Calculated mean nearest-neighbour distance and density of states near the Fermi level for films that contain zirconium

The table lists the mean nearest-neighbour distance and density of states near the Fermi level of 14 films that contain zirconium, calculated with PBEsol in GPAW.

| crystal | crystal structure | film | mean nearest-neighbour distance (Å) | DOS within 0.2 eV of the Fermi level (states/eV per atom) |
|---|---|---|---|---|
| ZrHfAu4(100) | C2/m | 13.1 Å | 2.8627 | 0.8 |
| ZrTi(100) | – | 8 Å, Ti at the surface | 2.8419 | 1.3 |
| ZrMoTe8(100) | P422 | 19.4 Å | 2.8318 | 0.6 |
| ZrAgGe(001) | I4/mmm | 7.2 Å | 2.7405 | 0.4 |
| Zr2Cu(110) | I4/mmm | 4.5 Å | 2.6153 | 1.6 |
| ZrTa2W3Si3(010) | – | 9 Å, Zr at the surface | 2.5371 | 0.9 |
| ZrPtSi2(100) | Pmn2_1 | 8.1 Å | 2.5320 | 0.4 |
| ZrTaSi4(110) | F222 | 4.3 Å | 2.5310 | 0.6 |
| ZrTiSi2(100) | Pmn2_1 | 5.6 Å | 2.4870 | 0.6 |
| ZrTiSi4(001) | P2/c | 4.3 Å | 2.4610 | 0.5 |
| ZrCu2P2(0001) | P-3m1 | 18.3 Å | 2.3342 | 0.2 |
| ZrN(001) | rock salt | 11.4 Å | 2.2280 | 0.3 |
| Zr2Ta3C5(001) | – | 11 Å, Zr at the surface | 2.2115 | 0.3 |
| Zr2Ti3C5(001) | – | 11 Å, Zr at the surface | 2.1400 | 0.2 |

Take ZrTi(100) (mean nearest-neighbour distance 2.8419 Å, density of states near the Fermi level 1.3 states/eV per atom) and ZrMoTe8(100) (mean nearest-neighbour distance 2.8318 Å, density of states near the Fermi level 0.6 states/eV per atom): nearly the same mean nearest-neighbour distance, but clearly different density of states near the Fermi level. In most cases, a crystal with a larger mean nearest-neighbour distance also has a higher density of states near the Fermi level. Compare ZrAgGe(001) with ZrTaSi4(110). The mean nearest-neighbour distance of ZrAgGe(001) is larger (2.7405 Å against 2.5310 Å), while its density of states near the Fermi level is lower (0.4 states/eV per atom against 0.6 states/eV per atom).